This table holds calculated change in volume per atom, distance to the site's neighbours and maximum gap near the Fermi level for 12 tin-doped crystals. The calculations used LDA and were run in VASP.

| crystal | crystal structure | defect | change in volume (%) | mean distance to neighbours (Å) | max. gap near the Fermi level (eV) |
|---|---|---|---|---|---|
| WSe2 | P6_3/mmc | Sn-doped, cell of 24 atoms | 1.575 | 2.9055 | 0.37 |
| Al3GaSb4 | P-4m2 | Sn-doped, cell of 32 atoms | -0.010 | 2.6173 | 0.64 |
| AlAs | zinc blende | Sn-doped, cell of 54 atoms | 0.677 | 2.6052 | 1.22 |
| Al6As5P | Cm | Sn-doped, cell of 24 atoms | 2.208 | 2.5830 | 0.33 |
| AlGa5AsP5 | Pm | Sn-doped, cell of 24 atoms | 2.322 | 2.5185 | 1.07 |
| GaIn2P3 | P3m1 | Sn-doped, cell of 24 atoms | 0.740 | 2.5160 | 0.56 |
| Mg2SiGeO6 | R3 | Sn-doped, cell of 40 atoms | 4.576 | 2.3226 | 2.63 |
| Sc3InN4 | Cmmm | Sn-doped, cell of 32 atoms | -0.441 | 2.2222 | 0.65 |
| Al2O3 | R-3 | Sn-doped, cell of 40 atoms | 4.588 | 2.1402 | 4.06 |
| ScAl5N6 | R3 | Sn-doped, cell of 48 atoms | 1.085 | 2.1377 | 3.23 |
| SiC | zinc blende | Sn-doped, cell of 54 atoms | 1.717 | 2.0703 | 1.28 |
| GeO2 | P4_2/mnm | Sn-doped, cell of 48 atoms | 1.725 | 2.0137 | 1.51 |

In this set, Sn-doped Al2O3 has the largest maximum gap near the Fermi level and Sn-doped Al6As5P the smallest maximum gap near the Fermi level, with values of 4.06 eV and 0.33 eV. Crystals with a larger maximum gap near the Fermi level mostly have a smaller distance to the site's neighbours. The tendency does not hold for Sn-doped AlAs and Sn-doped GaIn2P3. With 1.22 eV against 0.56 eV, Sn-doped AlAs has the larger maximum gap near the Fermi level, but its distance to the site's neighbours, 2.6052 Å, is larger than that of Sn-doped GaIn2P3, 2.5160 Å. Comparing Sn-doped Al2O3 with Sn-doped GeO2 gives another exception, since for Sn-doped Al2O3 a larger maximum gap near the Fermi level (4.06 eV against 1.51 eV) comes together with a distance to the site's neighbours that is larger (2.1402 Å against 2.0137 Å). Averaged over the 3 crystals that contain oxygen, the maximum gap near the Fermi level is 2.73 eV. For the rest it is 1.04 eV.